Using UPET with PET-OMAD-S+D3(BJ), I calculated the minimum optical phonon frequency, formation energy and elastic constant C12 of 14 crystals that contain gallium, and these are the values.

```
crystal      structure  min. optical phonon at Γ (cm⁻¹)  formation energy (eV/atom)  C12 (GPa)
ScAl2GaN4        P-42m                           200.93                      -1.320     148.25
GaInB2N4         P-42m                           180.52                      -0.406     175.16
Sc6GaN7           R-3m                            89.70                      -1.954     113.65
Y2ScGaN4          R-3m                            84.69                      -1.569     136.35
AlGa2As2N        I-4m2                            71.10                      -0.198      49.19
AlGa2As2P        I-4m2                            70.48                      -0.326      32.88
Al2GaSbAs2       I-4m2                            62.96                      -0.194      28.19
GaAlSb2          I-42d                            55.67                      -0.046      42.54
Al2GaSb2As       I-4m2                            53.73                      -0.128      26.56
Ga6As5P           P3m1                            36.14                      -0.277      54.05
Al4Ga3As6N         R3m                            32.41                      -0.269      79.24
Ga4InSb3As2      I-4m2                            29.82                      -0.094      27.44
AlGaIn4As6        P3m1                            27.90                      -0.163      49.91
GaInSb2           P3m1                            26.46                      -0.005      36.04
```

- The elastic constant C12 ranges from 26.56 GPa for Al2GaSb2As to 175.16 GPa for GaInB2N4.
- As a tendency, the crystals whose formation energy is higher have a lower elastic constant C12.
- Compared with AlGa2As2P, AlGaIn4As6 has a higher formation energy (-0.163 eV/atom against -0.326 eV/atom) and still an elastic constant C12 that is higher (49.91 GPa against 32.88 GPa).

I cannot tell from calculations of this kind whether all of these crystals can be made, and some exist only on paper.